For 11 crystals of two elements, we calculated the transverse speed of sound and maximum zone-centre phonon frequency without LO shift with PET-OMat-S, using UPET, and collect the results in the following table.

| crystal | transverse speed of sound (km/s) | max. phonon at Γ, no LO shift (cm⁻¹) |
|---|---|---|
| AlN (rock salt) | 6.8 | 409.5 |
| Si3P4 (P31c) | 3.8 | 513.4 |
| Co4N (Pm-3m) | 3.5 | 626.3 |
| Ir3Ru4 (R-3m) | 3.5 | 231.1 |
| Mg3P2 (P-3m1) | 3.4 | 331.3 |
| WN (WC type) | 2.9 | 387.7 |
| CoF2 (rutile) | 2.9 | 473.8 |
| ThNi5 (P6/mmm) | 2.6 | 311.5 |
| Li3Sb (P4/mmm) | 2.4 | 374.4 |
| LuCu5 (P6/mmm) | 2.2 | 286.0 |
| TiH2 (I4/mmm) | 1.6 | 1306.8 |

Knowing the transverse speed of sound of a crystal in this set tells one little about its maximum zone-centre phonon frequency without LO shift. At the two ends of the range in maximum zone-centre phonon frequency without LO shift are TiH2, with 1306.8 cm⁻¹, and Ir3Ru4, with 231.1 cm⁻¹.